### Comparison of point defects in crystals that contain gallium by density of states near the Fermi level and change in volume per atom

The density of states near the Fermi level and change in volume per atom of 12 point defects in crystals that contain gallium follow, all computed in VASP 6.6.1 with PBE.

```
crystal	crystal structure	defect	DOS within 0.4 eV of the Fermi level (states/eV per atom)	change in volume (%)
Nb3Ga	Pm-3n	Si-doped, cell of 32 atoms	1.24	-0.4
Ti2Ga	P6_3/mmc	Zn-doped, cell of 36 atoms	1.12	0.0
BaGaCu2	R-3m	12.5% Ge	0.52	-0.4
GaInPt	half-Heusler	Pb-doped, cell of 24 atoms	0.44	3.0
LuGa5Co	P4/mmm	Sn-doped, cell of 28 atoms	0.36	1.9
GaInAsN	R3m	14.3% C	0.25	-0.9
CaGaN	P4/nmm	25% Zn	0.17	-0.2
GaBi	zinc blende	6.25% Se	0.15	-1.0
Ga2AsN	P3m1	11.1% C	0.14	-0.5
Ga2PN	P3m1	25% S, −2% biaxial strain in the (0001) plane	0.13	2.9
AlGaAsN	R3m	Te-doped, cell of 28 atoms	0.13	3.0
Al2Ga2AsN3	P3m1	Hg-doped, cell of 32 atoms	0.08	2.5
```

Knowing the change in volume per atom of a crystal here says little about its density of states near the Fermi level.